Density and volume per atom of crystals of space group Pm that contain tin from calculation

The density and volume per atom shown in the table for 21 crystals of space group Pm that contain tin are not measured but computed, using SevenNet-0 as implemented in SevenNet 0.13.0.

| crystal | density (g/cm³) | volume per atom (Å³) |
|---|---|---|
| Si3GeSn4 | 4.7 | 28.018 |
| Si5Sn2Pb | 4.6 | 26.576 |
| SiGe2Sn | 4.8 | 25.507 |
| Si3Ge3Sn2 | 4.5 | 24.928 |
| Si3Ge8Sn6C3 | 5.3 | 22.135 |
| Si2Ge3Sn2C | 4.9 | 21.994 |
| Zn3Pt3Sn2 | 11.1 | 18.987 |
| CuAg5Sn2 | 9.3 | 18.668 |
| W2GeSnO10 | 4.7 | 18.203 |
| CuAg2Sn | 9.3 | 17.825 |
| Cu2Ag3PdSn2 | 9.6 | 17.192 |
| Cu3Ag3Sn2 | 9.2 | 16.973 |
| GeSn5N8 | 5.6 | 16.586 |
| MgSnO2 | 4.6 | 15.923 |
| ZnSnO2 | 5.7 | 15.738 |
| Cu5PdSn2 | 9.3 | 14.810 |
| Hf2TiSnC2O2 | 8.3 | 14.505 |
| KScHfSnO6 | 5.6 | 14.209 |
| Si2Ge3SnN8 | 4.7 | 12.644 |
| Si3Ge2SnN8 | 4.4 | 12.297 |
| Si4GeSnN8 | 4.1 | 11.888 |

The density does not appear to follow the volume per atom in any clear way for these crystals. The density of a crystal is its mean atomic mass divided by its volume per atom. With the mass in u and the volume in Å³, multiplying this ratio by 1.6605 gives the density in g/cm³. If we separate out the 5 crystals that contain copper, their mean density is 9.3 g/cm³, while the others average 5.5 g/cm³. The two ends of the table in density are Zn3Pt3Sn2, with 11.1 g/cm³, and Si4GeSnN8, with 4.1 g/cm³, the former having the highest density and the latter the lowest density.